# Calculated net spin moment per atom, density of states near the Fermi level and density of crystals of three elements

The table lists the net spin moment per atom, density of states near the Fermi level and density of 11 crystals of three elements. All values were calculated with optB86b-vdW in VASP 6.6.1.

| crystal | net moment per atom (μB) | DOS within 0.2 eV of the Fermi level (states/eV per atom) | density (g/cm³) |
|---|---|---|---|
| TaCrN2 (P4/mmm) | 0.57 | 0.44 | 11.0 |
| MnPtSb (half-Heusler) | 1.34 | 0.28 | 10.4 |
| Mn3SnC (Pm-3m) | 0.61 | 0.78 | 8.5 |
| Zr2FeNi3 (R-3m) | 0.13 | 1.13 | 8.4 |
| MnPdSb (half-Heusler) | 1.35 | 0.28 | 8.0 |
| MnNi2Si (Heusler) | 0.92 | 0.70 | 7.4 |
| Co2SiGe (P2_1/m) | 0.05 | 0.60 | 7.3 |
| MnCuSb (half-Heusler) | 1.42 | 0.52 | 7.3 |
| CdCuO2 (R3m) | 0.00 | 0.80 | 6.3 |
| SrTi2Si2 (P-3m1) | 0.33 | 0.85 | 3.4 |
| TiSnH6 (Fm-3m) | 0.22 | 0.93 | 2.7 |

The density of states near the Fermi level tends to be lower in crystals whose net spin moment per atom is larger. The tendency does not hold for SrTi2Si2 and Co2SiGe. Although the net spin moment per atom of SrTi2Si2 is larger (0.33 μB against 0.05 μB), its density of states near the Fermi level is higher (0.85 states/eV per atom against 0.60 states/eV per atom).